For 10 crystals of space group P4/mmm, the table shows densities of states near the Fermi level. These are results of LDA+SOC calculations run in FLEUR. Before these calculations, each structure was relaxed using PBEsol. Mean atomic mass is taken from the formula rather than calculated.

| crystal | mean atomic mass (u) | DOS within 0.2 eV of the Fermi level (states/eV per atom) |
|---|---|---|
| InTlAs2 | 117 | 0.41 |
| InAuAs2 | 115 | 0.49 |
| GaInAs2 | 84 | 0.38 |
| Al2CuIr | 77 | 0.28 |
| HfNbCN | 74 | 0.34 |
| AlInAs2 | 73 | 0.36 |
| ZnCdSn2O4 | 60 | 0.19 |
| Al2CuRu | 55 | 0.30 |
| LiInO | 46 | 0.16 |
| TiNbCN | 42 | 0.36 |

A higher density of states near the Fermi level tends to go with a higher mean atomic mass, though not in every case. Not every pair follows the tendency. TiNbCN has a higher density of states near the Fermi level than Al2CuIr (0.36 states/eV per atom and 0.28 states/eV per atom), but its mean atomic mass is lower (42 u and 77 u).

At the top of the range in density of states near the Fermi level stands InAuAs2, with 0.49 states/eV per atom. At the bottom stands LiInO, with 0.16 states/eV per atom. The 4 crystals that contain arsenic have a mean density of states near the Fermi level of 0.41 states/eV per atom. The others average 0.27 states/eV per atom.